**Films with (110) faces: calculated electron affinity, ionisation energy and minimum direct gap**

We compute the electron affinity, ionisation energy and minimum direct gap of 10 films with (110) faces with HSE06, using VASP, and collect the results in the table below. The geometries stem from an earlier relaxation at the r2SCAN level.

| crystal | crystal structure | film | electron affinity (eV) | ionisation energy (eV) | minimum direct gap (eV) |
|---|---|---|---|---|---|
| AlAs(110) | zinc blende | 6.0 Å | 4.824 | 5.80 | 1.2 |
| InAgSe2(110) | I-42d | 10.7 Å | 4.385 | 6.26 | 1.9 |
| AlN(110) | rock salt | 4.3 Å | 4.281 | 5.11 | 0.8 |
| TiRhAs(110) | half-Heusler | 6.2 Å | 3.851 | 4.14 | 0.3 |
| GaSb(110) | zinc blende | 10.8 Å | 3.740 | 4.88 | 1.5 |
| HgCdTe2(110) | Pmc2_1 | 4.0 Å | 3.662 | 5.64 | 2.0 |
| CuCl(110) | zinc blende | 5.6 Å | 3.544 | 6.59 | 3.2 |
| YPtSb(110) | half-Heusler | 9.2 Å | 3.500 | 3.72 | 0.2 |
| MgZnO2(110) | P4/mmm | 8.5 Å | 2.603 | 5.47 | 4.3 |
| CsCl(110) | CsCl type | 5.6 Å | 0.982 | 6.36 | 5.4 |

- The table spans minimum direct gap values between 0.2 eV, for YPtSb(110), and 5.4 eV, for CsCl(110).
- A higher ionisation energy mostly goes with a larger minimum direct gap in this set.
- One exception is InAgSe2(110): its ionisation energy is higher than that of MgZnO2(110) (6.26 eV against 5.47 eV), yet its minimum direct gap is smaller (1.9 eV against 4.3 eV).